The table below lists net spin moment per atom outside the frozen 4f shells, formation energy and volume per atom for 15 crystals that contain iron, calculated with PBE+U in VASP 6.6.1. The mean atomic mass needs no calculation. It is fixed by the formula.

\begin{tabular}{lrrrrr}
\hline
crystal & structure & net moment per atom, without frozen 4f (μB) & formation energy (eV/atom) & volume per atom (Å³) & mean atomic mass (u) \\
\hline
BaHoFe4O7 & P2\_1 & 0.08 & -2.271 & 14.3 & 49.0 \\
NdFe3Co4O12 & P1 & 0.05 & -1.655 & 10.6 & 37.0 \\
Ba2NdFe3O7 & Fmmm & 0.08 & -2.480 & 14.7 & 53.7 \\
Gd8Ho4Fe2Hg3 & I4/mmm & 3.44 & -0.165 & 27.6 & 154.8 \\
Ba2NdFe3O8 & P4/mmm & 0.00 & -2.546 & 13.7 & 51.0 \\
DyFe3B4O12 & R32 & 0.25 & -2.588 & 10.2 & 28.3 \\
GdTmFe8B2 & P6/mmm & 0.69 & -0.226 & 13.0 & 66.2 \\
BaDyFe2O5 & Pmma & 0.00 & -2.604 & 13.4 & 54.6 \\
BaTbFe3O7 & Cmm2 & 0.42 & -2.411 & 15.3 & 48.0 \\
Nd3HfFe5O14 & P321 & 0.22 & -2.678 & 13.5 & 48.5 \\
BaDyFe4O7 & P2\_1 & 0.08 & -2.268 & 14.4 & 48.9 \\
Eu3Ho5Ga3Fe & P6\_3mc & 1.85 & -0.218 & 26.9 & 128.8 \\
LaSm3Fe4O12 & Pm & 0.00 & -2.853 & 12.1 & 50.3 \\
Eu3Dy10Mg7Fe4 & R3m & 0.78 & 0.065 & 26.6 & 103.1 \\
CaNdFeO4 & Cmc2\_1 & 0.00 & -2.919 & 13.1 & 43.5 \\
\hline
\end{tabular}

In most pairs of crystals, the one with the higher formation energy also has the larger net spin moment per atom outside the frozen 4f shells. NdFe3Co4O12 and DyFe3B4O12 run against this tendency. NdFe3Co4O12 has the higher formation energy, -1.655 eV/atom against -2.588 eV/atom, yet its net spin moment per atom outside the frozen 4f shells is smaller: 0.05 μB against 0.25 μB. Mean net spin moment per atom outside the frozen 4f shells is 0.11 μB for the 11 crystals that contain oxygen and 1.69 μB for the rest.

The calculations do not establish that all listed crystals can be made. Some exist only on paper.